### Crystals of space group R3: band gap and volume per atom

The 8 crystals of space group R3 in the table are listed with their band gap and volume per atom. These were obtained from calculations with PBEsol in VASP. Mean atomic masses are obtained from the formulas, independently of any calculation.

```
crystal      band gap (eV)  mean atomic mass (u)  volume per atom (Å³)
Pt3Te4S2               0.0                 128.9                 21.94
Pd4Te5Se3              0.0                 108.4                 22.00
Ru4SiSn3               0.0                  98.6                 15.98
MnBe3AgAu3             0.0                  97.6                 13.44
Ru8Si7Ge               0.2                  67.4                 13.05
Ni3IrSi3Ge             0.0                  65.6                 12.06
Co3IrSi4               0.0                  60.2                 11.31
ScAlGa3InN6            1.8                  40.0                 12.27
```

The largest volume per atom belongs to Pd4Te5Se3 (22.00 Å³), the smallest volume per atom to Co3IrSi4 (11.31 Å³). The volume per atom and the mean atomic mass tend to rise together. Pd4Te5Se3 and Pt3Te4S2 run against this tendency. Pd4Te5Se3 has the larger volume per atom, 22.00 Å³ against 21.94 Å³, but its mean atomic mass, 108.4 u, is lower than the 128.9 u of Pt3Te4S2. Mean volume per atom: 13.10 Å³ for the 4 crystals that contain silicon, 17.41 Å³ for the rest.

With PBEsol, calculated band gaps are as a rule smaller than the measured values.